Calculated elastic constant C11 and minimum direct gap of crystals that contain boron

For 11 crystals that contain boron, the table gives the elastic constant C11 and minimum direct gap, as calculated with PBE in VASP 6.6.1. Unlike the other columns, the mean atomic mass is not a result of the calculations but of the formula.

```
crystal     structure  mean atomic mass (u)  C11 (GPa)  minimum direct gap (eV)
Ga3BAs4         P-43m                  65.0      121.2                      0.6
InBP2           P-4m2                  46.9      169.9                      0.5
AlBSbP            R3m                  47.6      172.9                      1.4
AlBP2           P-4m2                  24.9      216.3                      0.8
GaB3P4          P-43m                  28.3      251.8                      0.4
B4SbAs2P        P-42m                  43.2      252.7                      1.0
BAs       zinc blende                  42.9      266.4                      3.2
B4P3N             R3m                  18.8      332.9                      0.9
B2PN              R3m                  16.7      425.3                      1.4
B4PN3           P-43m                  14.5      566.2                      1.7
AlB2N3          I-4m2                  15.1      651.5                      3.6
```

AlB2N3 has the highest elastic constant C11 in the table, 651.5 GPa, and Ga3BAs4 the lowest, 121.2 GPa. Crystals with a higher mean atomic mass mostly have a lower elastic constant C11. This does not hold for B4SbAs2P and AlBP2. The mean atomic mass of B4SbAs2P, 43.2 u, exceeds the 24.9 u of AlBP2, but the elastic constant C11 of B4SbAs2P is higher: 252.7 GPa against 216.3 GPa. Average elastic constant C11 of the 4 crystals that contain nitrogen: 494.0 GPa. Of the others: 207.3 GPa.